## A table of density of states near the Fermi level, volume per atom and density for crystals that contain silicon

For 8 crystals that contain silicon the table gives density of states near the Fermi level, volume per atom and density, each value calculated at the LDA level with GPAW.

```
crystal            DOS within 0.2 eV of the Fermi level (states/eV per atom)  volume per atom (Å³)  density (g/cm³)
Si4GeC (Imm2)                                                           0.05                 16.65            3.275
Si3GeSnC3 (Pm)                                                          0.11                 13.61            4.752
CaSi2 (CdI2 type)                                                       0.20                 20.30            2.624
GaSi (I-4m2)                                                            0.42                 16.38            4.956
MgCo2Si (Heusler)                                                       0.51                 10.90            6.481
HfTaSi (Fmmm)                                                           0.53                 16.46           13.031
SrPd2Si2 (I4/mmm)                                                       0.56                 17.70            6.691
Ta3Si (Pm-3n)                                                           1.03                 15.94           14.870
```

There is a tendency here: where the density of states near the Fermi level is higher, the density is usually higher too. Compare CaSi2 with Si4GeC. The density of states near the Fermi level is higher for CaSi2 (0.20 states/eV per atom against 0.05 states/eV per atom), but the density of CaSi2 is lower (2.624 g/cm³ against 3.275 g/cm³). Ta3Si comes out with the highest density in the table, 14.870 g/cm³, while CaSi2 has the lowest, 2.624 g/cm³.